### Computed density and mean nearest-neighbour distance for crystals of space group P-3m1

Using CP2K at the LDA level, we calculated the density and mean nearest-neighbour distance of 10 crystals of space group P-3m1. The table summarizes the results. The mean atomic mass is not a calculated result but follows from the chemical formula.

| crystal | density (g/cm³) | mean nearest-neighbour distance (Å) | mean atomic mass (u) |
|---|---|---|---|
| Sc2GaN3 | 5.401 | 2.168 | 33.61 |
| Ga2Ge2O5 | 5.935 | 2.102 | 40.52 |
| MnMoP2 | 6.862 | 2.313 | 53.21 |
| GaInS2 | 4.523 | 2.413 | 62.17 |
| Ge3Sn | 5.700 | 2.463 | 84.15 |
| GaInSe2 | 5.463 | 2.538 | 85.62 |
| GaInTe2 | 5.734 | 2.661 | 109.94 |
| Ga2GeBi2Te7 | 7.360 | 2.914 | 126.94 |
| Bi2SbTe2S | 8.026 | 3.028 | 137.83 |
| BiTe | 8.427 | 3.081 | 168.29 |

- The density spans from 4.523 g/cm³ for GaInS2 to 8.427 g/cm³ for BiTe.
- In most cases, the density is higher where the mean atomic mass is higher.
- GaInSe2 departs from this trend: its mean atomic mass of 85.62 u exceeds the 40.52 u of Ga2Ge2O5, yet its density of 5.463 g/cm³ is lower than the 5.935 g/cm³ of Ga2Ge2O5.
- The lower density of GaInSe2 relative to Ga2Ge2O5 arises from its larger volume per atom, 26.0 Å³ compared with 11.3 Å³. This outweighs its higher mean atomic mass.
- Another counterexample involves Ge3Sn and MnMoP2. Although Ge3Sn has the higher mean atomic mass of the two (84.15 u against 53.21 u), its density of 5.700 g/cm³ is lower than the value of 6.862 g/cm³ for MnMoP2.
- Comparing Ge3Sn with MnMoP2, the former has the heavier atoms yet the lower density. The difference in volume per atom, 24.5 Å³ versus 12.9 Å³, explains this.

Compared with measurement, LDA generally yields slightly compressed volumes and thus slightly overestimated densities.